**Calculated density and volume per atom of crystals of space group Fm-3m**

The table below lists the density and volume per atom of 8 crystals of space group Fm-3m, all calculated with PBE in VASP 6.6.1.

| crystal | density (g/cm³) | volume per atom (Å³) |
|---|---|---|
| Na3Al | 1.4 | 28.2 |
| HgSb3 | 8.7 | 27.0 |
| TiSb3 | 7.1 | 24.1 |
| AuGe7 | 7.6 | 19.4 |
| PtS3 | 8.0 | 15.2 |
| MoSi6 | 3.0 | 20.9 |
| CuPt7 | 19.5 | 15.2 |
| NaAu7 | 16.1 | 18.1 |

There is a general tendency for the density to be lower where the volume per atom is larger. HgSb3 goes against this. Its volume per atom is larger than that of AuGe7 (27.0 Å³ against 19.4 Å³), yet its density is higher (8.7 g/cm³ against 7.6 g/cm³). HgSb3 takes up more volume per atom than AuGe7, yet it is the denser crystal. This is because density equals the mean atomic mass divided by the volume per atom, and the atoms of HgSb3 are heavier on average (141.47 u against 88.17 u).

Measured densities are usually slightly higher than those from PBE, because PBE tends to give slightly larger volumes.